Computed c-axis product of resistivity and mean free path, maximum atomic spin moment, volume per atom and density of states near the Fermi level for crystals that contain cobalt

The values in the table are the c-axis product of resistivity and mean free path, maximum atomic spin moment, volume per atom and density of states near the Fermi level of 7 crystals that contain cobalt, each calculated with PBEsol in VASP 6.6.1.

| crystal | structure | c-axis product of resistivity and mean free path (×10⁻¹⁶ Ω m²) | max. spin moment of an atom (μB) | volume per atom (Å³) | DOS within 0.2 eV of the Fermi level (states/eV per atom) |
|---|---|---|---|---|---|
| CoCuPt2 | R3m | 12.8 | 1.8 | 13.28 | 0.857 |
| Co2NiRh | P4/mmm | 6.9 | 1.7 | 11.35 | 1.376 |
| Co3Ag | P-6m2 | 11.3 | 1.6 | 12.05 | 0.962 |
| CoRu2 | P-3m1 | 6.6 | 1.4 | 12.46 | 0.969 |
| AlCoCu2 | R3m | 12.2 | 1.0 | 11.81 | 0.692 |
| CoNiMo | P3m1 | 14.6 | 0.9 | 12.15 | 1.123 |
| ZrCoNiSi2 | I-4m2 | 7.7 | 0.4 | 13.30 | 0.706 |

There was no obvious pattern connecting the density of states near the Fermi level to the c-axis product of resistivity and mean free path in this set. Co3Ag and CoRu2 had nearly the same density of states near the Fermi level, 0.962 states/eV per atom and 0.969 states/eV per atom, but clearly different c-axis products of resistivity and mean free path: 11.3 ×10⁻¹⁶ Ω m² and 6.6 ×10⁻¹⁶ Ω m².